For 9 crystals of space group F-43m that contain oxygen, the maximum zone-centre phonon frequency without LO shift and lattice parameter a were calculated with MACE-MPA-0+D3(BJ) in MACE 0.3.16, and the results are collected in the following table.

```
crystal     max. phonon at Γ, no LO shift (cm⁻¹)   a (Å)
LiHfTiBiO6                                   891  7.9473
MgHfTiPbO6                                   874  7.9746
BaCaHfTiO6                                   827  8.0703
BaLiTiNbO6                                   843  7.9788
NaHfTiBiO6                                   880  7.9602
CaTaBiO6                                     873  8.1204
SiCO4                                       1309  6.8489
KBaTiNbO6                                    816  8.0350
KHfTiBiO6                                    847  7.9976
```

Among the crystals listed, CaTaBiO6 has the largest lattice parameter a, at 8.1204 Å, whereas the smallest lattice parameter a, 6.8489 Å, belongs to SiCO4. The maximum zone-centre phonon frequency without LO shift tends to be lower where the lattice parameter a is larger. Comparison of CaTaBiO6 with BaLiTiNbO6 shows a departure from this pattern. The lattice parameter a of CaTaBiO6 is larger (8.1204 Å compared with 7.9788 Å), whereas its maximum zone-centre phonon frequency without LO shift is higher (873 cm⁻¹ compared with 843 cm⁻¹). In the series LiHfTiBiO6 7.9473 Å, NaHfTiBiO6 7.9602 Å, KHfTiBiO6 7.9976 Å, in which a single element is replaced by the next one down its group, the lattice parameter a rises at each step.